Listed below are the calculated minimum direct gap, ionisation energy and electron affinity of 10 films with (100) faces. All values come from PW91 calculations carried out in GPAW. All calculations use crystal structures that had previously been relaxed with PBE.

| crystal | crystal structure | film | minimum direct gap (eV) | ionisation energy (eV) | electron affinity (eV) |
|---|---|---|---|---|---|
| SiGeO4(100) | Cmmm | 12.3 Å | 2.6 | 8.1 | 5.546 |
| SnO2(100) | Pbcn | 4.8 Å | 1.2 | 7.7 | 6.490 |
| Ta2O5(100) | Cmmm | 7.7 Å | 2.9 | 6.5 | 4.222 |
| HfO2(100) | P4_2/nmc | 16.2 Å | 3.7 | 5.8 | 2.184 |
| Al3Ga2As2P3(100) | Imm2 | 7.9 Å | 1.3 | 5.5 | 4.164 |
| Ga5AsP4(100) | Imm2 | 5.9 Å | 0.7 | 5.4 | 4.897 |
| GaIn2As2P(100) | Imm2 | 4.2 Å | 1.7 | 5.3 | 3.665 |
| GaInAsP(100) | Pmn2_1 | 8.3 Å | 1.2 | 5.2 | 3.979 |
| Pb3TeSe2(100) | Immm | 4.5 Å | 1.3 | 4.5 | 3.319 |
| Cu3I2Br(100) | Imm2 | 8.5 Å | 1.3 | 4.2 | 2.863 |

Crystals with a higher ionisation energy tend to have a larger electron affinity as well. An exception is found in HfO2(100) and GaInAsP(100): although the ionisation energy of HfO2(100) is higher (5.8 eV against 5.2 eV), its electron affinity is smaller than that of GaInAsP(100) (2.184 eV against 3.979 eV). Averaged over the 4 crystals that contain oxygen, the ionisation energy is 7.0 eV. For the remaining crystals the mean is 5.0 eV.